For 20 crystals of space group P-3m1 that contain molybdenum we calculated the formation energy and mean nearest-neighbour distance with PET-OMAD-S, using UPET, and collected the results in the table below. The mean atomic mass in the table is not a result of the calculations. It follows directly from the formula.

```
crystal    mean atomic mass (u)  formation energy (eV/atom)  mean nearest-neighbour distance (Å)
IrMo                        144                       0.103                                 2.69
WMo2                        125                      -0.003                                 2.72
ZrMo3C2N2                    54                      -0.349                                 2.18
WMo3N4                       66                      -0.536                                 2.15
W3Mo5N8                      71                      -0.548                                 2.15
WMo2N3                       70                      -0.550                                 2.16
WMo5N6                       62                      -0.586                                 2.16
HfMoCN                       75                      -0.596                                 2.22
Hf8Mo4CN3                   117                      -0.671                                 2.40
TaMo3N4                      66                      -0.745                                 2.16
NbMo3N4                      55                      -0.756                                 2.17
ZrMo3N4                      54                      -0.816                                 2.17
Ti8Mo4CN3                    51                      -0.819                                 2.26
Nb2MoN3                      54                      -0.857                                 2.16
ZrTiMo4N6                    51                      -0.932                                 2.15
VMoN2                        44                      -0.966                                 2.08
HfMoN2                       76                      -1.012                                 2.21
ZrMoN2                       54                      -1.019                                 2.20
TiMoN2                       43                      -1.165                                 2.12
Zr2MoN3                      53                      -1.405                                 2.22
```

Across the table, a higher mean atomic mass tends to go with a higher formation energy. HfMoN2 and ZrMo3C2N2 go against this tendency. HfMoN2 has the higher mean atomic mass of the two (76 u against 54 u), yet its formation energy (-1.012 eV/atom) is lower than that of ZrMo3C2N2 (-0.349 eV/atom). With mean atomic masses of 54 u and 53 u, ZrMo3C2N2 and Zr2MoN3 are nearly alike in this respect. Their formation energies, however, are -0.349 eV/atom and -1.405 eV/atom. If you separate the 5 crystals that contain tungsten from the others, their mean formation energy is -0.445 eV/atom, against -0.800 eV/atom for the remainder.